Runs with PBEsol+SOC in VASP give the maximum atomic orbital moment and maximum atomic spin moment of 8 crystals of space group P6_3/mmc shown below. Structure relaxation precedes these calculations and uses PBEsol. Unlike the other values, the mean atomic mass follows directly from the formula.

```
crystal	max. orbital moment of an atom (μB)	max. spin moment of an atom (μB)	mean atomic mass (u)
MnNiSi	0.011	2.3	47
InNi3	0.013	0.2	73
CrNiGe	0.014	1.7	61
Mn3Sn	0.020	1.7	71
MnCoGe	0.021	2.5	62
MnCrGe	0.024	1.1	60
CrCoGe	0.027	1.7	61
GaFe3	0.050	2.1	59
```

The maximum atomic orbital moment is largest for GaFe3, at 0.050 μB, and smallest for MnNiSi, at 0.011 μB. Knowing the maximum atomic orbital moment of a crystal here says little about its mean atomic mass. The mean maximum atomic orbital moment is 0.013 μB for the 3 crystals that contain nickel and 0.028 μB for all others.